Here are the minimum optical phonon frequency, mean nearest-neighbour distance and maximum zone-centre phonon frequency without LO shift for 10 crystals of four elements. All values were calculated with PBEsol, using the unnamed code.

\begin{tabular}{lrrr}
\hline
crystal & min. optical phonon at Γ (cm⁻¹) & mean nearest-neighbour distance (Å) & max. phonon at Γ, no LO shift (cm⁻¹) \\
\hline
Al2In2BiAs3 (Amm2) & 15.39 & 2.56 & 334.1 \\
Sc3AgAs2Se2 (P-4m2) & 18.23 & 2.59 & 280.1 \\
LaScTa2O8 (Cm) & 64.67 & 1.98 & 892.6 \\
CoCuAgSn (Pmmm) & 78.14 & 2.63 & 217.9 \\
GaInCdO4 (R3m) & 64.56 & 2.04 & 603.0 \\
AlGaSbN (P3m1) & 41.55 & 2.11 & 612.5 \\
ScGa2InS6 (Imm2) & -149.57 & 2.39 & 426.7 \\
TiAlRhIr (P4mm) & 125.37 & 2.62 & 365.2 \\
NaInRe2O8 (I-4) & 36.92 & 1.89 & 948.7 \\
Li12Sc4SO11 (Amm2) & -193.64 & 1.95 & 700.6 \\
\hline
\end{tabular}

As a rule, a larger mean nearest-neighbour distance goes with a lower maximum zone-centre phonon frequency without LO shift in this table, with some exceptions. This does not hold for LaScTa2O8 and Li12Sc4SO11. Although LaScTa2O8 has a larger mean nearest-neighbour distance, 1.98 Å against 1.95 Å, its maximum zone-centre phonon frequency without LO shift of 892.6 cm⁻¹ is higher than the 700.6 cm⁻¹ of Li12Sc4SO11. The mean nearest-neighbour distance ranges from 1.89 Å for NaInRe2O8 to 2.63 Å for CoCuAgSn.

You will see some negative values among the phonon frequencies. These are how imaginary frequencies are written here, and an imaginary frequency tells us the structure is not stable as given. Whether every one of these crystals can be made is not something these calculations can tell us, and a few exist only on paper.